Computed elastic constant C13, maximum zone-centre phonon frequency without LO shift, entropy at 298 K and elastic constant C12 of selected crystals that contain antimony

The table lists the elastic constant C13, maximum zone-centre phonon frequency without LO shift, entropy at 298 K and elastic constant C12 of 6 crystals that contain antimony, calculated with PET-OMAD-S in UPET 0.3.1.

```
crystal,structure,C13 (GPa),"max. phonon at Γ, no LO shift (cm⁻¹)",entropy at 298 K (J/(K·mol of atoms)),C12 (GPa)
LiBeSb,P4/nmm,18,488.53,28,23
Al2InSbP2,I-4m2,51,388.33,29,30
AlIn3Sb4,I-42m,33,293.81,42,33
YAgSb2,P4/nmm,54,165.53,43,58
CuPdSb2,P-3m1,74,219.62,41,82
PdSb,NiAs type,90,197.60,42,102
```

For the majority of entries, a higher entropy at 298 K is accompanied by a lower maximum zone-centre phonon frequency without LO shift. AlIn3Sb4 and CuPdSb2 depart from this tendency. AlIn3Sb4 has the higher entropy at 298 K (42 J/(K·mol of atoms) against 41 J/(K·mol of atoms)), yet its maximum zone-centre phonon frequency without LO shift (293.81 cm⁻¹) is higher than that of CuPdSb2 (219.62 cm⁻¹). With 488.53 cm⁻¹, LiBeSb shows the highest maximum zone-centre phonon frequency without LO shift of the crystals listed, whereas YAgSb2 shows the lowest maximum zone-centre phonon frequency without LO shift, 165.53 cm⁻¹.